**Table of maximum zone-centre phonon frequency without LO shift and mean nearest-neighbour distance for crystals that contain thallium**

Listed here are the maximum zone-centre phonon frequency without LO shift and mean nearest-neighbour distance of 10 crystals that contain thallium, each value calculated with MACE-MPA-0 in MACE.

```
crystal     structure  max. phonon at Γ, no LO shift (cm⁻¹)  mean nearest-neighbour distance (Å)
TaTlO4         Cmc2_1                                 865.1                                2.064
TaNbTl6O8        Amm2                                 776.2                                2.199
YTlSn2O6        I-42m                                 640.5                                2.202
YTlPdO4          I4mm                                 602.6                                2.171
TlCuPb2O5      P4/mmm                                 587.5                                2.193
La2Tl2Sb2O       Imm2                                 369.9                                2.730
NaTlCl3         Fm-3m                                 235.2                                2.911
TlPd5Se        P4/mmm                                 165.8                                2.669
GaTlTeSe         P4mm                                  97.1                                3.117
SrTl        CsCl type                                  82.1                                3.567
```

I find that a larger mean nearest-neighbour distance usually goes with a lower maximum zone-centre phonon frequency without LO shift here. I note TaNbTl6O8 and YTlPdO4 as one departure from the rule. The mean nearest-neighbour distance of TaNbTl6O8 (2.199 Å) is larger than that of YTlPdO4 (2.171 Å), and still its maximum zone-centre phonon frequency without LO shift, 776.2 cm⁻¹, is higher than 602.6 cm⁻¹. The maximum zone-centre phonon frequency without LO shift ranges from 82.1 cm⁻¹ for SrTl to 865.1 cm⁻¹ for TaTlO4.